Calculated maximum gap near the Fermi level and change in volume per atom are given for 10 point defects in crystals that contain silicon. The calculations were done with r2SCAN in VASP.

| crystal | crystal structure | defect | max. gap near the Fermi level (eV) | change in volume (%) |
|---|---|---|---|---|
| SiGe9 | I-4m2 | Al-doped, cell of 30 atoms | 0.50 | 0.4 |
| Si | C2/m | 3.12% Ga | 0.53 | 0.4 |
| Si7Ge | R3m | Sb-doped, cell of 32 atoms | 0.66 | 1.2 |
| Si2GeN4 | Pm | 6.25% C | 1.74 | 1.4 |
| Si3Ge3N8 | P-6 | C-doped, cell of 28 atoms | 1.35 | 1.5 |
| ZnSiAs2 | I-42d | Sb-doped, cell of 32 atoms | 0.68 | 2.8 |
| Si3N4 | P31c | S-doped, cell of 28 atoms | 4.52 | 2.9 |
| ZrSiC2 | R3m | In-doped, cell of 28 atoms | 1.34 | 3.0 |
| MgSiN2 | Pna2_1 | Sn-doped, cell of 32 atoms | 4.06 | 3.7 |
| Al2SiO5 | Pnma | Y-doped, cell of 32 atoms | 5.58 | 6.7 |

Of all entries, the maximum gap near the Fermi level of Y-doped Al2SiO5 is largest (5.58 eV). That of Al-doped SiGe9 is smallest (0.50 eV). The maximum gap near the Fermi level and the change in volume per atom tend to rise together. A larger maximum gap near the Fermi level is mostly found with a larger change in volume per atom. One exception is Si2GeN4 with 6.25% C compared with Sb-doped ZnSiAs2: Si2GeN4 with 6.25% C has the larger maximum gap near the Fermi level of the two (1.74 eV against 0.68 eV), yet its change in volume per atom is smaller (1.4 % against 2.8 %).